For 11 crystals that contain ruthenium, the Fermi velocities were calculated with PBEsol in CP2K and are given in the table. Before these calculations, each structure was relaxed with PBE. The formula alone determines the mean atomic mass given in the table.

| crystal | mean atomic mass (u) | mean Fermi velocity (×10⁵ m/s) |
|---|---|---|
| ZrCrRu2 (P4/mmm) | 86 | 1.826 |
| CoNiRu (Imm2) | 73 | 2.409 |
| ZrRu2Mo (P4/mmm) | 97 | 3.108 |
| CoCuRu2 (P-6m2) | 81 | 3.883 |
| AlRuW (P3m1) | 104 | 3.921 |
| TaNbRu2 (P4/mmm) | 119 | 4.033 |
| RuRe (P-3m1) | 144 | 5.489 |
| IrRu (WC type) | 147 | 5.509 |
| ScHfRu2 (P4/mmm) | 106 | 5.967 |
| Ir2Ru (CdI2 type) | 162 | 6.364 |
| IrRu (P4/mmm) | 147 | 6.768 |

The tendency is clear but not strict: a higher mean atomic mass usually means a higher Fermi velocity. The tendency fails for RuRe and ScHfRu2. Although RuRe has the higher mean atomic mass (144 u against 106 u), its Fermi velocity is lower (5.489 ×10⁵ m/s against 5.967 ×10⁵ m/s).

The 3 crystals that contain iridium have a mean Fermi velocity of 6.214 ×10⁵ m/s, the others one of 3.829 ×10⁵ m/s. The mean atomic mass hardly separates AlRuW (104 u) from ScHfRu2 (106 u). Their Fermi velocity does: 3.921 ×10⁵ m/s against 5.967 ×10⁵ m/s. Fermi velocity ranges from 1.826 ×10⁵ m/s for ZrCrRu2 to 6.768 ×10⁵ m/s for IrRu (P4/mmm).